## A computational survey of mean nearest-neighbour distance and band gap in single layers that contain chlorine

We report the mean nearest-neighbour distance and band gap of 16 single layers that contain chlorine. All values were obtained from WC calculations performed with SIESTA 5.4.2.

| crystal | mean nearest-neighbour distance (Å) | band gap (eV) |
|---|---|---|
| CrClO | 2.08 | 0.65 |
| Bi2BrCl5 | 2.76 | 3.22 |
| V2Br3Cl2F | 2.27 | 0.00 |
| FeClO | 2.07 | 0.00 |
| ZnCl2 | 2.46 | 4.97 |
| BiCl3 | 2.75 | 3.32 |
| FeCl2 | 2.44 | 0.00 |
| CdCl2 | 2.64 | 4.23 |
| MnCl2 | 2.52 | 1.72 |
| YCl | 2.74 | 0.00 |
| BiSbCl6 | 2.69 | 2.86 |
| MgCl2 | 2.52 | 6.34 |
| Bi2Br5Cl | 2.84 | 3.01 |
| V2Br3Cl3 | 2.43 | 0.00 |
| AlClO | 2.02 | 5.91 |
| Bi2Br3Cl3 | 2.79 | 3.13 |

For the crystals listed, the mean nearest-neighbour distance shows no evident dependence on the band gap.